The following table holds calculated values. It gives the bulk modulus and volume per atom for 7 crystals that contain tellurium. The calculations used PET-OMat-S+D3(BJ) in UPET.

| crystal | structure | bulk modulus (GPa) | volume per atom (Å³) |
|---|---|---|---|
| W2Mo2Te3S5 | Cm | 46.84 | 20.89 |
| Zn2TeSe | Pm | 54.45 | 25.33 |
| Al3GaAg4Te4Se4 | C2 | 50.27 | 27.14 |
| Hg5TeSe2S2 | R3m | 47.05 | 29.12 |
| BiSb3Te4Se2 | Cm | 26.89 | 30.44 |
| GaIn5Te3Se3 | Cm | 26.01 | 31.45 |
| HgZnTe2 | R3m | 42.56 | 31.60 |

- Crystals with a larger volume per atom mostly have a lower bulk modulus.
- Al3GaAg4Te4Se4 and W2Mo2Te3S5 go against this tendency. The volume per atom of Al3GaAg4Te4Se4 is larger, at 27.14 Å³ against 20.89 Å³. Yet its bulk modulus is higher, at 50.27 GPa against 46.84 GPa.
- No crystal in the table has a bulk modulus above that of Zn2TeSe, which is 54.45 GPa. None has a bulk modulus below that of GaIn5Te3Se3, which is 26.01 GPa.
- GaIn5Te3Se3 and HgZnTe2 have nearly the same volume per atom, 31.45 Å³ and 31.60 Å³. Their bulk modulus differs clearly, with 26.01 GPa against 42.56 GPa.